Listed below are 6 crystals of the WC type that contain ruthenium with their lattice parameter c and volume per atom, all calculated with LDA using SIESTA.

| crystal | c (Å) | volume per atom (Å³) |
|---|---|---|
| FeRu | 3.990 | 11.56 |
| RhRu | 4.262 | 13.23 |
| IrRu | 4.275 | 13.47 |
| RuRe | 4.303 | 13.72 |
| PtRu | 4.343 | 13.97 |
| RuMo | 4.382 | 14.12 |

The order by lattice parameter c and the order by volume per atom are identical for all crystals. RuMo has the largest volume per atom in the set, 14.12 Å³, while FeRu has the smallest volume per atom, 11.56 Å³.